For 9 crystals of four elements, the Young's modulus, volume per atom and density were calculated with PBEsol using the unnamed code. The results are collected in the following table.

<table>
<tr><th>crystal</th><th>structure</th><th>Young's modulus (GPa)</th><th>volume per atom (Å³)</th><th>density (g/cm³)</th></tr>
<tr><td>ZnAlIr4B4</td><td>C2/m</td><td>311.1</td><td>11.08</td><td>13.6</td></tr>
<tr><td>CoPtSiGe</td><td>Pmn2_1</td><td>228.1</td><td>13.82</td><td>10.7</td></tr>
<tr><td>LiLuRhSb</td><td>F-43m</td><td>149.6</td><td>17.03</td><td>9.9</td></tr>
<tr><td>ZrNbMo2N4</td><td>P4/mmm</td><td>242.7</td><td>10.50</td><td>8.5</td></tr>
<tr><td>Zr2HfAlN</td><td>Cmcm</td><td>235.8</td><td>16.86</td><td>7.9</td></tr>
<tr><td>Y3BiSe2O4</td><td>Amm2</td><td>91.5</td><td>17.37</td><td>6.7</td></tr>
<tr><td>Sn6Te2Se3S</td><td>P3m1</td><td>78.5</td><td>27.31</td><td>6.3</td></tr>
<tr><td>Ga2In2Sb3As</td><td>Cm</td><td>66.0</td><td>29.90</td><td>5.6</td></tr>
<tr><td>Al2Ga2Sb3P</td><td>Cmm2</td><td>83.5</td><td>26.48</td><td>4.6</td></tr>
</table>

On the whole, the volume per atom is smaller where the Young's modulus is higher, though the tendency is not strict. Comparing ZnAlIr4B4 with ZrNbMo2N4 gives a counterexample. The Young's modulus is higher for ZnAlIr4B4 (311.1 GPa against 242.7 GPa), while the volume per atom is larger (11.08 Å³ against 10.50 Å³). Taking the 3 crystals that contain antimony as a group gives a mean Young's modulus of 99.7 GPa, compared with 197.9 GPa for the rest of the table. The highest Young's modulus in the table belongs to ZnAlIr4B4, at 311.1 GPa. The lowest belongs to Ga2In2Sb3As, at 66.0 GPa.